### Table: formation energy, density and mean nearest-neighbour distance of crystals of space group P2/c

We look at 13 crystals of space group P2/c. Their formation energy, density and mean nearest-neighbour distance were calculated with r2SCAN. The code was the unnamed code.

\begin{tabular}{lrrr}
\hline
crystal & formation energy (eV/atom) & density (g/cm³) & mean nearest-neighbour distance (Å) \\
\hline
Al3Ag & 0.022 & 4.8 & 2.80 \\
TiSiGe & -0.448 & 5.5 & 2.55 \\
ZnMoO4 & -1.983 & 5.7 & 1.85 \\
AlGaCu2O4 & -1.893 & 5.7 & 1.88 \\
NbGaO4 & -2.567 & 5.9 & 1.92 \\
MgWSe4 & -0.537 & 6.1 & 2.46 \\
Mg2ZnPb2 & 0.078 & 6.8 & 2.83 \\
NbMoAs4 & -0.438 & 7.7 & 2.57 \\
NbTlO4 & -2.040 & 7.8 & 1.96 \\
CuWO4 & -1.781 & 7.9 & 1.86 \\
NiWO4 & -1.989 & 8.0 & 1.87 \\
NiWSe4 & -0.221 & 8.0 & 2.42 \\
TaNb2In & 0.171 & 10.2 & 2.81 \\
\hline
\end{tabular}

Crystals with a larger mean nearest-neighbour distance mostly have a higher formation energy as well. Compare NbTlO4 with CuWO4. NbTlO4 has the larger mean nearest-neighbour distance: 1.96 Å against 1.86 Å. Its formation energy is lower, though: −2.040 eV/atom against −1.781 eV/atom. A further exception is NbGaO4 compared with ZnMoO4. NbGaO4 has a larger mean nearest-neighbour distance (1.92 Å vs. 1.85 Å), but its formation energy is lower (−2.567 eV/atom vs. −1.983 eV/atom). Consider the 6 crystals that contain oxygen. On average their formation energy is −2.042 eV/atom. The remaining crystals average −0.196 eV/atom. The highest formation energy in the table belongs to TaNb2In. The lowest belongs to NbGaO4.